Below are 17 elemental crystals with their density of states near the Fermi level and density. The values come from calculations with LDA, run in GPAW 26.7.0.

| crystal | DOS within 0.2 eV of the Fermi level (states/eV per atom) | density (g/cm³) |
|---|---|---|
| As (Cmce) | 0.1 | 5.9 |
| Al (I4_1/amd) | 0.5 | 2.4 |
| Ge (Ia-3) | 0.2 | 5.9 |
| P (I4/mmm) | 0.6 | 3.5 |
| Pt (I4/mmm) | 1.1 | 21.8 |
| Cd (hcp) | 0.2 | 9.3 |
| In (I4/mmm) | 0.4 | 7.8 |
| Ru (fcc) | 1.0 | 12.8 |
| Nb (Fd-3m) | 1.0 | 8.7 |
| Mo (hcp) | 1.3 | 10.5 |
| Al (Ia-3d) | 0.7 | 2.0 |
| Ti (hcp) | 1.1 | 4.9 |
| Ag (P6_3/mmc) | 0.3 | 11.2 |
| Pb (hcp) | 0.5 | 11.9 |
| Pb (bcc) | 0.6 | 12.0 |
| Tl (hcp) | 0.4 | 12.5 |
| Sn (diamond) | 0.1 | 5.9 |

The density varies without a clear pattern as the density of states near the Fermi level changes. The largest value of the density is 21.8 g/cm³, for Pt. The smallest is 2.0 g/cm³, for Al (Ia-3d).

Volumes from LDA are usually a little smaller than measured ones. The densities are then slightly too high.